The formation energies of 12 crystals of three elements were calculated with LDA. The program was CP2K 2026.2. The results are in the table. The mean atomic mass is not a calculated result. It follows from the formula.

| crystal | structure | mean atomic mass (u) | formation energy (eV/atom) |
|---|---|---|---|
| MgZnTe2 | Cm | 86.22 | −0.600 |
| BiOF | P4/nmm | 81.33 | −1.872 |
| Cr3AlB4 | Pmmm | 28.28 | −0.509 |
| Al2SeO2 | I4/mmm | 32.99 | −2.062 |
| Sc3AlN4 | Pm-3m | 27.23 | −2.106 |
| MgSn3S4 | Pm-3m | 63.58 | −0.674 |
| ScAgI4 | P2/m | 110.07 | −1.270 |
| TiNiSi4 | Amm2 | 36.48 | −0.230 |
| Si3Ge9Sn4 | P3m1 | 75.80 | 0.087 |
| Si5SnC2 | Cm | 35.39 | 0.233 |
| CoNi3Si8 | Imma | 38.31 | −0.449 |
| Al7CoCu4 | Cmm2 | 41.83 | −0.142 |

- The formation energy ranges from −2.106 eV/atom for Sc3AlN4 to 0.233 eV/atom for Si5SnC2.
- Compare the mean atomic mass with the formation energy. No clear pattern appears.
- 4 crystals in the table contain silicon. Their mean formation energy is −0.090 eV/atom. The other crystals have a mean formation energy of −1.154 eV/atom.